Crystals that contain selenium and their mean nearest-neighbour distance and minimum optical phonon frequency

The table lists the mean nearest-neighbour distance and minimum optical phonon frequency of 13 crystals that contain selenium, calculated with PBEsol in the unnamed plane-wave code.

| crystal | structure | mean nearest-neighbour distance (Å) | min. optical phonon at Γ (cm⁻¹) |
|---|---|---|---|
| BaSe3 | C2/m | 2.795 | -161.9 |
| GaTlSe2 | R-3m | 2.764 | 44.9 |
| Ag2SnTe2Se | Cmc2_1 | 2.660 | 20.9 |
| In2Ag2TeSe3 | C2 | 2.626 | 26.6 |
| Hg5Se4S | R3m | 2.621 | 17.0 |
| TaSbSe4 | Cmmm | 2.585 | -88.5 |
| Zn4Te3Se | P-4m2 | 2.566 | 47.4 |
| Nb2SeS | P-6m2 | 2.524 | 150.4 |
| LaNbSe4 | I4_1/a | 2.516 | 16.0 |
| LaAg2SbSe2O2 | P4mm | 2.502 | -96.2 |
| MgCu2SnSe4 | I-42m | 2.440 | 51.2 |
| ScAlCu2SeS3 | P1 | 2.297 | 63.0 |
| Be4SnSe4S | Imm2 | 2.259 | -31.9 |

With 150.4 cm⁻¹, Nb2SeS has the highest minimum optical phonon frequency of all entries, whereas the minimum optical phonon frequency of BaSe3, -161.9 cm⁻¹, is the lowest. A comparison of the mean nearest-neighbour distance and minimum optical phonon frequency columns reveals no consistent trend. TaSbSe4 and Zn4Te3Se have nearly the same mean nearest-neighbour distance (2.585 Å and 2.566 Å) but clearly different minimum optical phonon frequencies (-88.5 cm⁻¹ and 47.4 cm⁻¹).

Imaginary phonon frequencies are listed in the table as negative values. Any such value shows that the structure, in this form, is not stable.